I ran PBEsol+U calculations in VASP for 17 crystals that contain oxygen. The table gives their density, density of states near the Fermi level and volume per atom.

| crystal | density (g/cm³) | DOS within 0.2 eV of the Fermi level (states/eV per atom) | volume per atom (Å³) |
|---|---|---|---|
| TeSeO2 (P4/mmm) | 4.8 | 0.77 | 20.77 |
| CuGeO2 (P4/nmm) | 5.0 | 0.24 | 13.88 |
| Ti2Pb2O5 (P4/mmm) | 8.0 | 0.16 | 13.68 |
| SrHf3O6 (P4/mmm) | 8.9 | 0.50 | 13.36 |
| MoSeO6 (P4/mmm) | 4.4 | 0.45 | 12.85 |
| LuWO4 (Cmmm) | 9.4 | 0.47 | 12.51 |
| Ca2Ti2O5 (P4/mmm) | 3.8 | 0.15 | 12.28 |
| TaNbO4 (Cmmm) | 8.0 | 0.46 | 11.67 |
| ScWO4 (Cmmm) | 7.0 | 0.35 | 11.57 |
| AlIrBi2O6 (P4/mmm) | 10.5 | 0.27 | 11.54 |
| TiAlBi2O6 (P4/mmm) | 8.5 | 0.27 | 11.46 |
| NbMoO4 (Cmmm) | 6.2 | 0.49 | 11.34 |
| AlRuBi2O6 (P4/mmm) | 9.4 | 0.37 | 11.34 |
| La2AlRuO6 (Fm-3m) | 7.3 | 0.43 | 11.34 |
| CuScO2 (P4/mmm) | 5.8 | 0.27 | 10.13 |
| VRuO4 (Cmmm) | 6.0 | 0.56 | 10.01 |
| Mg3Cu2O5 (I4/mmm) | 5.1 | 0.25 | 9.15 |

The volume per atom ranges from 9.15 Å³ for Mg3Cu2O5 to 20.77 Å³ for TeSeO2. There is no clear link between density and volume per atom among these crystals.

Take the mean atomic mass in u and divide it by the volume per atom in Å³. Multiply by 1.6605. That gives the density in g/cm³. With 5.0 g/cm³ and 5.1 g/cm³, CuGeO2 and Mg3Cu2O5 are close in density. In volume per atom they are not, at 13.88 Å³ against 9.15 Å³.